# Calculated density and mean nearest-neighbour distance of crystals that contain copper

For 8 crystals that contain copper, we report the density and mean nearest-neighbour distance as obtained from calculations with LDA, run in SIESTA 5.4.2. The column with the mean atomic mass is taken from the formula of each crystal rather than from the calculations.

```
crystal,density (g/cm³),mean nearest-neighbour distance (Å),mean atomic mass (u)
Mg3CuO4 (Cm),3.9,2.005,25
GaCuSeS (Cc),5.2,2.286,61
Cu3AsSe4 (I-42m),5.7,2.379,73
Al3NiCuRh (Cmcm),6.7,2.439,51
Cu2AuI3 (P3m1),7.2,2.559,117
LiAl2Cu (Heusler),4.0,2.568,31
Zr2Ti2CuAg (P4mm),7.3,2.738,75
YCu (CsCl type),6.6,2.914,76
```

Of all entries, Zr2Ti2CuAg has the highest density, at 7.3 g/cm³, while Mg3CuO4 has the lowest density, at 3.9 g/cm³. A higher mean atomic mass mostly goes together with a higher density in this set, with some exceptions. An example that runs the other way is Cu3AsSe4, whose mean atomic mass of 73 u is higher than the 51 u of Al3NiCuRh, while its density, 5.7 g/cm³, is lower than the 6.7 g/cm³ found for Al3NiCuRh. The atoms of Cu3AsSe4 occupy more room than those of Al3NiCuRh, at 21.2 Å³ against 12.6 Å³ per atom. This is the entire reason why Cu3AsSe4 is the less dense crystal even though its atoms are heavier, because density is the mean atomic mass divided by the volume per atom.